### Crystals that contain aluminium and their band gap, effective electron mass and effective hole mass

The following table collects calculated values of the band gap, effective electron mass and effective hole mass for 8 crystals that contain aluminium. Each value was obtained with r2SCAN+rVV10, as implemented in the unnamed code. The crystal structures had been relaxed with PBEsol before these calculations.

```
crystal       structure  band gap (eV)  electron mass (mₑ)  hole mass (mₑ)
Al2GaInBP5          R3m            0.4                0.21            0.34
AlIn6As7          I-4m2            0.4                0.03            0.07
AlIn4As2P3          R3m            0.9                0.07            0.16
Al2GaB2P5           R3m            0.9                0.37            0.32
Sc4Al2GaInN8       P2/m            1.3                0.32            0.32
BaHfAl2O6        P4/mmm            2.5                0.57            2.06
La2ScAlO6        P4/mmm            3.4                0.59            0.77
TaNbAl2O8            Cm            4.1                1.53            2.83
```

The mean band gap is 3.3 eV for the 3 crystals that contain oxygen. It is 0.8 eV for all other crystals in the table. A larger effective electron mass usually goes together with a larger band gap in this table. Al2GaInBP5 and AlIn4As2P3 run against this tendency. Al2GaInBP5 has the larger effective electron mass (0.21 mₑ against 0.07 mₑ), yet its band gap is smaller (0.4 eV against 0.9 eV).